## Crystals that contain arsenic: effective hole mass and minimum optical phonon frequency

With VASP 6.6.1, the effective hole mass and minimum optical phonon frequency were computed at the PBEsol level for 18 crystals that contain arsenic, which are collected in the following table.

```
crystal                hole mass (mₑ)  min. optical phonon at Γ (cm⁻¹)
MgSnAs2 (I-42d)                   0.1                             56.9
Ga4As3P (Cm)                      0.1                             54.8
AlGa4As4P (Imm2)                  0.1                             63.0
Al3GaInAs5 (Imm2)                 0.2                             50.8
Al4Sb3As (P-4m2)                  0.2                             55.3
Ga5AsP4 (I-4)                     0.2                            102.5
Al2GaAs2P (P3m1)                  0.2                             61.3
GaAl3As4 (I-42m)                  0.2                             86.4
Al3AuAs2Se2 (P-4m2)               0.2                            −26.5
Al5GaAs6 (Pmm2)                   0.2                             61.0
Al7Sb2As4P (R3m)                  0.3                             33.6
B5SbAs2P2 (Imm2)                  0.3                            110.1
Al2Ga3AsP4 (Cm)                   0.3                             76.6
B4AsP3 (I-42m)                    0.3                            251.7
TiIrAs (half-Heusler)             0.4                            205.1
Na2SnAs2S6 (P-3)                  1.0                             62.3
LiHgAs3O6 (R3)                    1.5                             53.9
Cs3As5O9 (P31m)                   1.7                            −28.9
```

No clear relation between the minimum optical phonon frequency and the effective hole mass is seen in this table. The highest minimum optical phonon frequency in the table is found for B4AsP3 (251.7 cm⁻¹), the lowest for Cs3As5O9 (−28.9 cm⁻¹). In the phonon table, imaginary frequencies are listed as negative values. A negative entry indicates that the structure is not stable in this form.